### Calculated band gaps of crystals of space group P-4m2

For 11 crystals of space group P-4m2, the table gives the band gaps as calculated with SCAN in VASP. The crystal structures had been relaxed with PBEsol beforehand. The mean atomic mass is not a calculated result. It follows from the formula.

```
crystal      mean atomic mass (u)  band gap (eV)
Ba3Hf3Al2                     125          0.000
La2NiCuSb4                    111          0.000
Al2RuMo5                       79          0.000
Mn2NiCuSb2                     79          0.000
Ga2SbP                         73          0.301
ZrHf3O8                        63          4.890
Mg2Co3Pd3C2                    57          0.000
LaNbO4                         49          1.770
YNbO4                          41          2.084
Si7Ge                          34          0.769
ScNbO4                         34          2.249
```

Series with one element going down a group: ScNbO4 2.249 eV, YNbO4 2.084 eV, LaNbO4 1.770 eV. The band gap falls throughout. The mean atomic mass tends to fall as the band gap rises. ZrHf3O8 and Si7Ge run against this tendency. ZrHf3O8 has the larger band gap, 4.890 eV against 0.769 eV, but its mean atomic mass, 63 u, is higher than the 34 u of Si7Ge. The same deviation also occurs for Ga2SbP and Mg2Co3Pd3C2. With 0.301 eV, Ga2SbP has the larger band gap of the two (Mg2Co3Pd3C2: 0.000 eV), yet its mean atomic mass of 73 u is higher than the 57 u of Mg2Co3Pd3C2. The 4 crystals that contain oxygen have a mean band gap of 2.748 eV. The others have a mean of 0.153 eV.